# Crystals that contain cobalt and their density, volume per atom and minimum direct gap

Calculations with LAK, run in VASP 6.6.1, provide the density, volume per atom and minimum direct gap of the 8 crystals that contain cobalt listed below.

```
crystal         structure  density (g/cm³)  volume per atom (Å³)  minimum direct gap (eV)
Hf4CoIr3Sb4         P-43m             12.3                  20.7                      1.5
Zr4CoIr3Sb4         P-43m              9.7                  21.2                      1.5
Ti4CoIr3Sb4         P-43m              9.5                  19.2                      1.2
CoAgO2               R-3m              7.6                  10.9                      1.2
TiCoSb       half-Heusler              7.3                  17.3                      1.9
CoSb3                Im-3              7.2                  24.6                      0.4
NaCoO2               R-3m              5.0                   9.5                      2.2
LiCoO2               R-3m              4.9                   8.2                      2.3
```

A larger minimum direct gap is usually accompanied by a smaller volume per atom in this table. Not every pair follows the trend. Hf4CoIr3Sb4, whose minimum direct gap is larger than that of CoAgO2 (1.5 eV versus 1.2 eV), has a volume per atom of 20.7 Å³, which is larger than the 10.9 Å³ found for CoAgO2.

Splitting the table into the 3 crystals that contain oxygen and the remainder gives mean volumes per atom of 9.5 Å³ and 20.6 Å³, respectively. The extremes of the volume per atom in this set are CoSb3, at 24.6 Å³, and LiCoO2, at 8.2 Å³, the former being the largest and the latter the smallest. Descending one group, as in Ti4CoIr3Sb4 19.2 Å³, Zr4CoIr3Sb4 21.2 Å³, Hf4CoIr3Sb4 20.7 Å³, the volume per atom neither rises nor falls consistently. Whether each of these crystals can actually be made is not settled by such calculations, and some are known only on paper.